Films with (010) faces that contain silicon: calculated surface energy and mean nearest-neighbour distance

The table lists surface energy and mean nearest-neighbour distance for 6 films with (010) faces that contain silicon, all calculated at the SevenNet-0 level with SevenNet 0.13.0.

```
crystal,crystal structure,film,surface energy (J/m²),mean nearest-neighbour distance (Å)
CoCuSi2(010),Pmc2_1,5.8 Å,1.40,2.3239
CoAuSi2(010),Pmc2_1,12.0 Å,0.95,2.3306
Pd2SiGe(010),Pmc2_1,6.2 Å,1.24,2.3997
HfTiSi2(010),P2_1/m,5.5 Å,1.86,2.5245
ZrTiSi2(010),Pmc2_1,10.2 Å,2.04,2.5249
VW3Si8(010),Immm,3.9 Å,1.48,2.6002
```

Sorting by surface energy puts the crystals roughly, but not strictly, in order of rising mean nearest-neighbour distance. CoCuSi2(010) and CoAuSi2(010) go against this: CoCuSi2(010) has the higher surface energy (1.40 J/m² against 0.95 J/m²), yet its mean nearest-neighbour distance is smaller, 2.3239 Å against 2.3306 Å.